In this exercise we examine 10 films with (100) faces that contain sulfur. The table reports their band gap, electron affinity and mean nearest-neighbour distance, each calculated with HSE06 as implemented in the unnamed plane-wave code.

\begin{tabular}{lrrrrr}
\hline
crystal & crystal structure & film & band gap (eV) & electron affinity (eV) & mean nearest-neighbour distance (Å) \\
\hline
AgSbS(100) & Pnma & 12.3 Å & 1.0 & 4.2 & 2.4504 \\
CdAg2SiS4(100) & I-42m & 8.3 Å & 1.1 & 5.3 & 2.2403 \\
Cd3Hg2SeS4(100) & I-4m2 & 6.3 Å & 1.8 & 4.1 & 2.5082 \\
Ag2GeTeS2(100) & Imm2 & 8.3 Å & 2.0 & 4.0 & 2.3546 \\
GaAg2BS4(100) & I-4 & 11.0 Å & 2.1 & 4.2 & 2.1216 \\
InAg2BS4(100) & I-4 & 5.5 Å & 2.1 & 3.8 & 2.1214 \\
AlAgHg2S4(100) & I-42m & 11.5 Å & 2.2 & 4.8 & 2.3297 \\
SrCu2SiS4(100) & I-42m & 15.3 Å & 2.5 & 3.1 & 2.2845 \\
Bi2SO2(100) & Pnnm & 3.8 Å & 2.5 & 3.0 & 2.2301 \\
Ag3AsS4(100) & Pmn2\_1 & 3.9 Å & 2.7 & 3.4 & 2.2481 \\
\hline
\end{tabular}

A general tendency may be observed here: the larger the electron affinity, the smaller, as a rule, the band gap. The tendency does not hold in every case. Compare AlAgHg2S4(100) and Cd3Hg2SeS4(100): the former has the larger electron affinity (4.8 eV against 4.1 eV), but its band gap is larger (2.2 eV against 1.8 eV). Among these crystals, Ag3AsS4(100) has the largest band gap and AgSbS(100) the smallest.